### A table of volume per atom, minimum optical phonon frequency and Poisson's ratio for crystals that contain indium

The table below lists volume per atom, minimum optical phonon frequency and Poisson's ratio for 16 crystals that contain indium. All values were calculated with SevenNet-l3i5+D3(BJ) in SevenNet 0.13.0.

| crystal | structure | volume per atom (Å³) | min. optical phonon at Γ (cm⁻¹) | Poisson's ratio |
|---|---|---|---|---|
| Ga3In5Te3Se5 | Cm | 30.07 | 15.16 | 0.316 |
| Sc3InO6 | R3 | 12.07 | 157.47 | 0.319 |
| Na2InH4BrO4 | P4/nmm | 13.51 | 65.90 | 0.333 |
| GaIn3Se4 | P3m1 | 28.47 | 16.42 | 0.321 |
| InBN2 | P-4m2 | 10.11 | 234.27 | 0.293 |
| Zn3In2Te6 | P3m1 | 30.79 | 12.59 | 0.376 |
| Al3In2P5 | R3m | 22.10 | 42.92 | 0.292 |
| GaIn3Se3S | Cm | 27.74 | 31.47 | 0.326 |
| GaInS2 | P-6m2 | 24.07 | 17.02 | 0.338 |
| GaInN2 | P-4m2 | 13.54 | 146.98 | 0.312 |
| GaInSe2 | R3m | 26.91 | 33.68 | 0.312 |
| YGa2InO6 | P-3m1 | 12.18 | 88.99 | 0.318 |
| ScGa2InO6 | R3 | 11.03 | 144.85 | 0.317 |
| AlInO3 | R3m | 11.07 | 174.96 | 0.306 |
| Al3InO6 | Cm | 10.66 | 119.19 | 0.304 |
| ScAlIn2O6 | R3 | 11.38 | 142.40 | 0.299 |

The minimum optical phonon frequency and the volume per atom broadly move in opposite directions: where the minimum optical phonon frequency is higher, the volume per atom is mostly smaller. Sc3InO6 and Al3InO6 go against this trend: Sc3InO6 has the higher minimum optical phonon frequency of the two (157.47 cm⁻¹ against 119.19 cm⁻¹), yet its volume per atom is larger (12.07 Å³ against 10.66 Å³).

The calculations say nothing about whether each of these crystals can be made, and a few are so far only on paper.